Films with (001) faces compared by surface energy and density of states near the Fermi level

None of the values in this table are measured. The surface energy and density of states near the Fermi level of these 9 films with (001) faces come from r2SCAN calculations carried out in GPAW.

```
crystal,crystal structure,film,surface energy (J/m²),DOS within 0.2 eV of the Fermi level (states/eV per atom)
ReTe2(001),Pa-3,13.1 Å,0.622,0.51
Pd4Se(001),P-42_1c,5.6 Å,1.067,0.80
Ti2VN3(001),I4/mmm,18.8 Å,1.170,0.51
MgAl2Cu(001),Cmcm,7.0 Å,1.549,0.37
Cu5Pt(001),P2/m,6.2 Å,1.691,0.38
Ti2MoSi6(001),C222,6.5 Å,2.031,0.79
NiSi(001),Pnma,5.5 Å,2.042,0.60
IrMo(001),Pmma,9.6 Å,2.644,0.92
ZrTi4N5(001),Immm,15.2 Å,2.872,0.46
```

Sorting the table by density of states near the Fermi level does not put the surface energy in any recognisable order. The highest surface energy in the table belongs to ZrTi4N5(001), at 2.872 J/m², and the lowest to ReTe2(001), at 0.622 J/m². The density of states near the Fermi level hardly differs between Pd4Se(001) (0.80 states/eV per atom) and Ti2MoSi6(001) (0.79 states/eV per atom). The surface energy, on the other hand, does: 1.067 J/m² against 2.031 J/m².